# Density, volume per atom and band gap of crystals of space group C2/m

This table holds the calculated density, volume per atom and band gap of 14 crystals of space group C2/m. The calculations were done in VASP at the r2SCAN+D3(BJ) level.

| crystal | density (g/cm³) | volume per atom (Å³) | band gap (eV) |
|---|---|---|---|
| Bi4Te3Se3 | 7.54 | 32.048 | 0.564 |
| Bi4Te3S3 | 6.96 | 31.381 | 0.149 |
| In3Te4 | 6.52 | 31.082 | 0.000 |
| In2Te3 | 6.58 | 30.893 | 0.000 |
| YCl3 | 2.71 | 29.939 | 5.081 |
| Cs2AgAuO2 | 5.66 | 29.447 | 1.562 |
| Sb4Te3S3 | 5.51 | 29.124 | 0.000 |
| As4Te3S3 | 5.22 | 24.747 | 0.000 |
| CuBr2 | 5.03 | 24.596 | 0.000 |
| InS | 5.16 | 23.654 | 1.523 |
| Se | 5.85 | 22.411 | 0.000 |
| MnH4Cl2O2 | 2.40 | 12.451 | 2.949 |
| InB3N4 | 4.04 | 10.449 | 0.000 |
| Al2O3 | 3.66 | 9.259 | 5.657 |

- Bi4Te3Se3 has the largest volume per atom of all entries (32.048 Å³), while Al2O3 has the smallest (9.259 Å³).
- On the whole, a higher density tends to come with a larger volume per atom.
- Se and YCl3 go against this tendency. With a density of 5.85 g/cm³, Se is above YCl3 (2.71 g/cm³), while the volume per atom of Se, 22.411 Å³, is smaller than that of YCl3, 29.939 Å³.
- To get the density, divide the mean atomic mass (in u) by the volume per atom (in Å³) and multiply by 1.6605. The result is in g/cm³.
- Among the entries, 6 crystals contain tellurium. Their volume per atom averages 29.879 Å³, and that of the other crystals 20.276 Å³.
- Along As4Te3S3 24.747 Å³, Sb4Te3S3 29.124 Å³, Bi4Te3S3 31.381 Å³, where one element is replaced by the next one down its group, the volume per atom goes up at each step.